Here we have 13 scandium-doped crystals, and for each one the table lists the change in volume per atom, substitution energy, density of states near the Fermi level and distance to the site's neighbours, which we calculated with r2SCAN in the unnamed plane-wave code.

| crystal | crystal structure | defect | change in volume (%) | substitution energy (eV) | DOS within 0.4 eV of the Fermi level (states/eV per atom) | mean distance to neighbours (Å) |
|---|---|---|---|---|---|---|
| Au | fcc | Sc-doped, cell of 27 atoms | 0.491 | -2.360 | 0.327 | 2.896 |
| ZrHfN2 | P-1 | Sc-doped, cell of 32 atoms | -0.423 | -0.840 | 0.291 | 2.267 |
| Zr6In2Co | P-62m | Sc-doped, cell of 27 atoms | 0.174 | -0.163 | 1.045 | 3.235 |
| HfAl2 | P6_3/mmc | Sc-doped, cell of 36 atoms | 0.357 | 0.056 | 0.336 | 3.125 |
| Ti | Cmmm | Sc-doped, +3% biaxial strain in the (10-10) plane, cell of 36 atoms | 0.435 | 0.077 | 1.023 | 3.053 |
| Ti4Si3Ge | Fmmm | Sc-doped, cell of 32 atoms | 1.244 | 0.183 | 0.563 | 2.836 |
| Ti5Nb | P6/mmm | Sc-doped, cell of 36 atoms | 0.939 | 0.244 | 1.124 | 3.037 |
| Co | fcc | Sc-doped, cell of 27 atoms | 2.738 | 0.343 | 0.741 | 2.577 |
| ZrHf2C2 | R-3m | Sc-doped, cell of 35 atoms | 0.076 | 0.634 | 0.465 | 2.395 |
| TiB2 | P6/mmm | Sc-doped, cell of 24 atoms | 1.986 | 0.674 | 0.122 | 2.416 |
| YB4 | P4/mbm | Sc-doped, cell of 40 atoms | -0.882 | 0.731 | 0.114 | 2.798 |
| TaCo3 | Cu3Au type | Sc-doped, cell of 32 atoms | 0.353 | 0.768 | 0.891 | 2.576 |
| AlNi | CsCl type | Sc-doped, cell of 32 atoms | 3.930 | 2.418 | 0.477 | 2.675 |

The change in volume per atom spans from -0.882 % for Sc-doped YB4 up to 3.930 % for Sc-doped AlNi. So here the change in volume per atom doesn't follow the density of states near the Fermi level in any obvious way. The 3 crystals that contain zirconium have a mean change in volume per atom of -0.058 %, and the rest have one of 1.159 %. These are neutral defects. Their energies are given for exchanging atoms with the pure elements.